## Calculated formation energy and maximum atomic spin moment for crystals of three elements

The table below gives the formation energy and maximum atomic spin moment of 9 crystals of three elements, calculated with PBE+U in VASP. The mean atomic mass follows from the formula of each crystal and was not calculated.

| crystal | structure | mean atomic mass (u) | formation energy (eV/atom) | max. spin moment of an atom (μB) |
|---|---|---|---|---|
| EuIn2Ni9 | P4/mbm | 76 | -0.12 | 6.7 |
| GdAlCo4 | P6/mmm | 70 | -0.26 | 7.0 |
| CdFe4O7 | C2/c | 37 | -1.61 | 4.2 |
| Eu2GeS4 | P2_1 | 72 | -1.67 | 6.7 |
| CrFe3O6 | R3 | 32 | -1.87 | 4.3 |
| ZrMn2O4 | P4_322 | 38 | -2.80 | 4.6 |
| Cr3SbF12 | Im-3m | 32 | -2.90 | 2.9 |
| Y2FeO4 | Pbca | 43 | -3.23 | 3.7 |
| La4NiO7 | C2/m | 61 | -3.36 | 1.7 |

A larger maximum atomic spin moment usually goes with a higher formation energy in this table. This is a tendency, and it has exceptions. A counterexample is ZrMn2O4, which has a larger maximum atomic spin moment than CdFe4O7 (4.6 μB against 4.2 μB) and still a formation energy that is lower (-2.80 eV/atom against -1.61 eV/atom). The largest maximum atomic spin moment in the table belongs to GdAlCo4, at 7.0 μB, and the smallest to La4NiO7, at 1.7 μB. The mean maximum atomic spin moment is 3.7 μB for the 5 crystals that contain oxygen and 5.8 μB for all the others.